### Crystals that contain tantalum and their calculated Fermi velocity and density of states near the Fermi level

For 8 crystals that contain tantalum, the Fermi velocity and density of states near the Fermi level given below were obtained from WC calculations performed with FLEUR MaX-R8.1. The structures entering these calculations had been optimized with LDA. Only the mean atomic mass is taken directly from the formula rather than from the calculations.

| crystal | mean atomic mass (u) | mean Fermi velocity (×10⁵ m/s) | DOS within 0.2 eV of the Fermi level (states/eV per atom) |
|---|---|---|---|
| TaNbN2 (P3m1) | 75.5 | 3.37 | 0.248 |
| TiTaN2 (P-6m2) | 64.2 | 3.94 | 0.428 |
| TiTaSi2 (Cmmm) | 71.2 | 4.58 | 0.505 |
| TiTaSi2 (Pmmm) | 71.2 | 5.38 | 0.526 |
| TaMnAlNi (F-43m) | 80.4 | 2.98 | 0.747 |
| TaAl2Ni (I-4m2) | 73.4 | 3.17 | 0.757 |
| TaMnAlPt (F-43m) | 114.5 | 2.52 | 0.788 |
| TaMnAlRu (F-43m) | 91.0 | 2.38 | 0.851 |

The Fermi velocity ranges from 2.38 ×10⁵ m/s for TaMnAlRu to 5.38 ×10⁵ m/s for TiTaSi2 (Pmmm). For most of the crystals, a higher mean atomic mass goes together with a lower Fermi velocity. One departure from the trend involves TiTaSi2 (Pmmm) and TiTaN2: TiTaSi2 (Pmmm) has the higher mean atomic mass of the two (71.2 u versus 64.2 u) but the higher Fermi velocity (5.38 ×10⁵ m/s versus 3.94 ×10⁵ m/s). For the 3 crystals that contain titanium, the mean Fermi velocity amounts to 4.63 ×10⁵ m/s. The remaining crystals average 2.88 ×10⁵ m/s.